Films that contain gallium: band gap, ionisation energy and electron affinity

Below are the band gap, ionisation energy and electron affinity of 10 films that contain gallium. The values come from LDA calculations done in SIESTA, not from measurement. The relaxation of the structures was carried out with PBEsol, before the calculations reported here.

```
crystal            crystal structure    film  band gap (eV)  ionisation energy (eV)  electron affinity (eV)
Al2GaP3(100)                   I-4m2   7.7 Å          1.224                    5.67                     4.5
AlGa2In2P5(11-20)                R3m   4.0 Å          1.867                    5.62                     3.8
AlGaAsN(11-20)                  P3m1   5.3 Å          0.841                    5.15                     4.3
Ga4InAs5(100)                    I-4   4.6 Å          0.505                    4.83                     4.3
Ga3In2Sb5(11-20)                 R3m   4.4 Å          1.064                    4.92                     3.9
ScGaO3(11-20)                    R3c  10.3 Å          3.101                    7.14                     4.0
ScZnGaO4(11-20)                  R3m   4.9 Å          2.581                    5.94                     3.4
NbGaO4(100)                     C2/m  11.9 Å          3.158                    7.94                     4.8
Ga2Se3(010)                       Cc  17.5 Å          1.175                    5.47                     4.3
GaN(10-10)                  wurtzite   8.3 Å          1.727                    5.92                     4.2
```

The band gap ranges from 0.505 eV for Ga4InAs5(100) to 3.158 eV for NbGaO4(100). The band gap and the ionisation energy broadly follow each other in this table: where one is larger, the other is mostly higher. Against the tendency, the ionisation energy of AlGa2In2P5(11-20) is lower than that of Al2GaP3(100) (5.62 eV against 5.67 eV), even though AlGa2In2P5(11-20) has the larger band gap (1.867 eV against 1.224 eV). The 3 crystals that contain oxygen have a mean band gap of 2.947 eV, the others one of 1.200 eV.